Minimum direct gap, electron affinity and ionisation energy of films with (110) faces

We calculated the minimum direct gap, electron affinity and ionisation energy for 9 films with (110) faces, using LAK in VASP, and collected the results in the table that follows. The geometries used here come from an earlier relaxation with PBEsol.

| crystal | crystal structure | film | minimum direct gap (eV) | electron affinity (eV) | ionisation energy (eV) |
|---|---|---|---|---|---|
| LiH(110) | rock salt | 14.1 Å | 3.9 | 0.89 | 4.711 |
| TiO2(110) | I4_1/amd | 6.7 Å | 2.7 | 4.14 | 6.874 |
| BP(110) | zinc blende | 6.4 Å | 2.0 | 5.00 | 6.091 |
| BAs(110) | zinc blende | 13.5 Å | 2.0 | 4.60 | 5.354 |
| AlN(110) | rock salt | 21.5 Å | 1.7 | 3.00 | 4.698 |
| CaTe(110) | rock salt | 6.7 Å | 1.2 | 2.94 | 4.128 |
| SnS(110) | rock salt | 12.2 Å | 1.0 | 3.50 | 4.402 |
| Hg2TeSe(110) | – | 9 Å, Te at the surface | 0.8 | 4.08 | 4.847 |
| TiC(110) | zinc blende | 8.3 Å | 0.6 | 3.31 | 3.652 |

Looking across the table, a higher ionisation energy tends to come with a larger minimum direct gap. The tendency does not hold for every pair. BP(110) has the higher ionisation energy (6.091 eV against 4.711 eV for LiH(110)), yet its minimum direct gap of 2.0 eV is smaller than that of LiH(110), at 3.9 eV. LiH(110) comes out with the largest minimum direct gap in the table, 3.9 eV, while TiC(110) has the smallest, 0.6 eV.